**Crystals that contain aluminium compared by density of states near the Fermi level, mean nearest-neighbour distance and density**

This table collects 11 crystals that contain aluminium together with their density of states near the Fermi level, mean nearest-neighbour distance and density. The values come from calculations with AM05, run in VASP.

```
crystal,structure,DOS within 0.2 eV of the Fermi level (states/eV per atom),mean nearest-neighbour distance (Å),density (g/cm³)
MgAlNi6C2,P4/mmm,0.53,2.02,6.74
Hf4AlGeC2,P-6m2,0.36,2.41,10.99
Al3CuPt,P3m1,0.20,2.48,7.37
TiAlCuIr,F-43m,0.84,2.61,10.00
Al5RuW2,P4/mmm,0.56,2.68,8.57
TiAl2,Cmmm,0.44,2.71,3.62
AlAg,R-3m,0.34,2.77,6.94
TiAl,P4/mmm,0.90,2.80,3.94
BaAlSi,P-6m2,0.57,2.83,3.95
ZrAlGa2,Heusler,0.90,2.83,6.10
TiAl,R-3m,1.09,2.84,3.81
```

There is a tendency here: a larger mean nearest-neighbour distance usually goes along with a lower density. The trend is not followed by ZrAlGa2 and TiAl2. The mean nearest-neighbour distance of ZrAlGa2 is larger (2.83 Å, against 2.71 Å for TiAl2), while the density of ZrAlGa2, at 6.10 g/cm³, is higher than the 3.62 g/cm³ of TiAl2. TiAlCuIr and MgAlNi6C2 are another exception: TiAlCuIr has the larger mean nearest-neighbour distance (2.61 Å against 2.02 Å), yet its density is higher than that of MgAlNi6C2 (10.00 g/cm³ against 6.74 g/cm³). The mean nearest-neighbour distance runs from 2.02 Å for MgAlNi6C2 up to 2.84 Å for TiAl (R-3m). The mean nearest-neighbour distance is almost equal for AlAg (2.77 Å) and TiAl (P4/mmm) (2.80 Å). Their density, however, differs clearly, with 6.94 g/cm³ for AlAg and 3.94 g/cm³ for TiAl (P4/mmm).